# The transverse speed of sound and Young's modulus of crystals of space group R3 that contain oxygen

For 11 crystals of space group R3 that contain oxygen, the transverse speed of sound and Young's modulus were calculated with PBE in VASP. The values are collected in the following table. The column with the mean atomic mass is derived from the formula and not from any calculation.

```
crystal     transverse speed of sound (km/s)  Young's modulus (GPa)  mean atomic mass (u)
Li2TaSbO6                               4.00                 245.72                 41.26
MgHf2ZnO6                               3.30                 214.51                 54.27
LaYScAlO6                               3.90                 210.94                 39.57
Mg2HfGeO6                               3.62                 204.04                 39.57
LuY2ScO6                                3.41                 181.23                 49.37
LiTa2AgO6                               2.71                 149.60                 57.27
MgCdSn2O6                               3.02                 148.33                 47.01
Na2BiSbO6                               2.34                  77.59                 47.27
BaTiAlBO6                               2.43                  63.78                 31.90
BaScAlB2O7                              2.76                  59.91                 28.57
Li2NbBiO6                               1.89                  53.85                 41.18
```

Crystals with a higher transverse speed of sound tend to have a higher Young's modulus as well. The comparison of Mg2HfGeO6 with MgHf2ZnO6 departs from the trend: the transverse speed of sound is 3.62 km/s for Mg2HfGeO6 and 3.30 km/s for MgHf2ZnO6, but the Young's modulus is 204.04 GPa and 214.51 GPa, so Mg2HfGeO6 has the lower value.

Whether each of these crystals can actually be made is not established by such calculations. Some are known only on paper.